For 20 crystals that contain manganese, we calculated the net spin moment per atom and volume per atom with PBE, running VASP 6.6.1. Here is what came out. Unlike the other columns, the mean atomic mass comes straight from the formula rather than from the calculations.

| crystal | mean atomic mass (u) | net moment per atom (μB) | volume per atom (Å³) |
|---|---|---|---|
| Mn2In3Pb2 (Pnma) | 124.1 | 0.000 | 23.91 |
| Sr3Mn2P4 (C2/c) | 55.2 | 0.001 | 23.64 |
| Ba2Mn2CuAs4 (Ibam) | 83.1 | 0.001 | 23.51 |
| LaMnGe2 (I4_1/amd) | 84.8 | 0.000 | 21.01 |
| YMnGe (Pnma) | 72.2 | 0.000 | 19.39 |
| Mn2Cu3Sb4 (P6_3/mmc) | 87.5 | 0.562 | 18.48 |
| Ca3Mn4Si4 (I-43m) | 41.1 | 0.676 | 18.10 |
| MnAl4Sn (C222_1) | 46.9 | 0.000 | 17.15 |
| Mn2ZnS4 (spinel) | 43.4 | 0.575 | 16.78 |
| Sc2MnMo2Ge3 (Ibam) | 69.3 | 0.279 | 16.21 |
| MnGa3Ru (P-4c2) | 73.0 | 0.705 | 16.14 |
| Mn4Ga5Sn (P4/m) | 68.7 | 0.000 | 15.30 |
| Ca2Mn3Ni9As7 (P-6) | 61.8 | 0.451 | 14.25 |
| ScMn6Ge6 (P6/mmm) | 62.3 | 0.890 | 14.16 |
| Mn7Cr3Al16 (R3m) | 37.4 | 0.245 | 13.86 |
| Ta3Mn5B2 (P4/mbm) | 83.9 | 0.353 | 11.84 |
| Mn3Ni20P6 (Fm-3m) | 52.6 | 0.488 | 11.57 |
| MnFeCoNi2 (Pc) | 57.4 | 1.733 | 11.57 |
| MnFe2Ge (Heusler) | 59.8 | 0.754 | 11.52 |
| Mn4Co11Si5 (R-3m) | 50.4 | 1.189 | 11.07 |

Compare MnFeCoNi2 and MnFe2Ge. Their volume per atom values, 11.57 Å³ and 11.52 Å³, are nearly equal, whereas their net spin moment per atom values, 1.733 μB and 0.754 μB, are clearly apart. On the whole, the net spin moment per atom goes down as the volume per atom goes up, although some crystals may not fit the trend. Compare Ca3Mn4Si4 with Mn7Cr3Al16. The volume per atom is larger for Ca3Mn4Si4 (18.10 Å³ against 13.86 Å³), but the net spin moment per atom of Ca3Mn4Si4 is larger (0.676 μB against 0.245 μB). The 3 crystals that contain nickel have a mean net spin moment per atom of 0.891 μB, compared with 0.366 μB for the rest.

Calculated with PBE, volumes are usually a little above measured values and densities a little below.